## Calculated minimum optical phonon frequency, elastic constant C13 and maximum zone-centre phonon frequency without LO shift for crystals that contain cerium

The following 7 crystals that contain cerium were calculated with PBEsol in the unnamed code, and the table reports their minimum optical phonon frequency, elastic constant C13 and maximum zone-centre phonon frequency without LO shift.

```
crystal    structure  min. optical phonon at Γ (cm⁻¹)  C13 (GPa)  max. phonon at Γ, no LO shift (cm⁻¹)
CeGaNi2As       I4mm                               41        106                                 257.9
CeNiAs      P6_3/mmc                               34         67                                 272.8
Ce2ZrS6        P-3m1                               47         80                                 292.6
LaCe2O3        P-3m1                              109        114                                 385.6
Ce2GdO3        P-3m1                              105        120                                 400.9
Ce2YO3         P-3m1                              118        125                                 407.6
CeYCo6B4      P6/mmm                               80        175                                 665.4
```

Crystals with a higher maximum zone-centre phonon frequency without LO shift tend to have a higher minimum optical phonon frequency as well, although the trend is not without exceptions. One departure concerns CeYCo6B4 and LaCe2O3. The maximum zone-centre phonon frequency without LO shift is 665.4 cm⁻¹ for CeYCo6B4 and 385.6 cm⁻¹ for LaCe2O3, while the minimum optical phonon frequency is 80 cm⁻¹ and 109 cm⁻¹ respectively, so the minimum optical phonon frequency of CeYCo6B4 is lower despite the higher maximum zone-centre phonon frequency without LO shift. A mean minimum optical phonon frequency of 111 cm⁻¹ is found for the 3 crystals that contain oxygen, against 50 cm⁻¹ for all other entries. Of all entries, Ce2YO3 shows the highest minimum optical phonon frequency (118 cm⁻¹). At the other end stands CeNiAs, with 34 cm⁻¹.